Poisson's ratio and elastic constant C44 of crystals of two elements: calculated values

Below are 10 crystals of two elements. Their Poisson's ratio and elastic constant C44 were computed at the r2SCAN+D3(BJ) level with the unnamed code. Note on the mass column: it comes from the formula alone, not from the calculations.

```
crystal    structure  Poisson's ratio  C44 (GPa)  mean atomic mass (u)
TaAs          I4_1md             0.26     100.89                127.94
PdTe2      CdI2 type             0.30      25.05                120.54
InSb     zinc blende             0.29      30.10                118.29
HgS           P3_221             0.25      18.68                116.33
ZnI2        P4_2/nmc             0.27       8.07                106.39
MoSe2       P6_3/mmc             0.22      16.63                 84.63
SiSe2      CdI2 type             0.22       9.82                 62.01
NbS2        P6_3/mmc             0.30       6.89                 52.34
NiS2          P6_3mc             0.28      12.02                 40.94
NiO2          P6_3mc             0.24      11.17                 30.23
```

There is a general trend between the mean atomic mass and the elastic constant C44. It is not strict, but a higher mean atomic mass mostly means a higher elastic constant C44. An example against the trend is ZnI2 compared with NiS2. With 106.39 u against 40.94 u, ZnI2 has the higher mean atomic mass. Its elastic constant C44, however, is lower: 8.07 GPa against 12.02 GPa. Next, compare NbS2 with NiO2. This comparison also goes against the tendency. The mean atomic mass is 52.34 u for NbS2 and 30.23 u for NiO2, so the mean atomic mass of NbS2 is higher. The elastic constant C44 is 6.89 GPa for NbS2 and 11.17 GPa for NiO2. Thus the elastic constant C44 of NbS2 is lower than that of NiO2. Look at the column for the elastic constant C44. Its largest entry, 100.89 GPa, is that of TaAs. Its smallest entry, 6.89 GPa, is that of NbS2.